**Computed change in volume per atom, distance to the site's neighbours and maximum gap near the Fermi level of selected point defects in crystals that contain sulfur**

We calculated the change in volume per atom, distance to the site's neighbours and maximum gap near the Fermi level of 7 point defects in crystals that contain sulfur with PBEsol, using VASP 6.6.1. The results are summarized in the table.

| crystal | crystal structure | defect | change in volume (%) | mean distance to neighbours (Å) | max. gap near the Fermi level (eV) |
|---|---|---|---|---|---|
| HfSO | P2_13 | Cl-doped, cell of 24 atoms | 0.07 | 2.8826 | 2.772 |
| ScAl2InS6 | R3 | Hg-doped, cell of 40 atoms | 1.77 | 2.8449 | 1.787 |
| Zn2SeS | P3m1 | 8.33% P | 0.01 | 2.3014 | 1.346 |
| Ga2TeSO | Imm2 | I-doped, cell of 30 atoms | 2.02 | 2.7030 | 1.337 |
| Zn3Al2S6 | R3 | As-doped, cell of 33 atoms | 1.63 | 2.3376 | 1.300 |
| Zn2GaCuS4 | I-42m | 25% Br | 10.72 | 2.6355 | 0.401 |
| ZnS | zinc blende | 25% Br | 10.86 | 2.8842 | 0.341 |

On the whole, the change in volume per atom and the maximum gap near the Fermi level move in opposite directions: a larger change in volume per atom mostly goes with a smaller maximum gap near the Fermi level. Compare Cl-doped HfSO with Zn2SeS with 8.33% P: the change in volume per atom is 0.07 % for Cl-doped HfSO and 0.01 % for Zn2SeS with 8.33% P, so Cl-doped HfSO has the larger change in volume per atom. Its maximum gap near the Fermi level, however, is larger, 2.772 eV against 1.346 eV. The mean change in volume per atom is 5.80 % among the 4 crystals that contain zinc and 1.29 % among those that do not.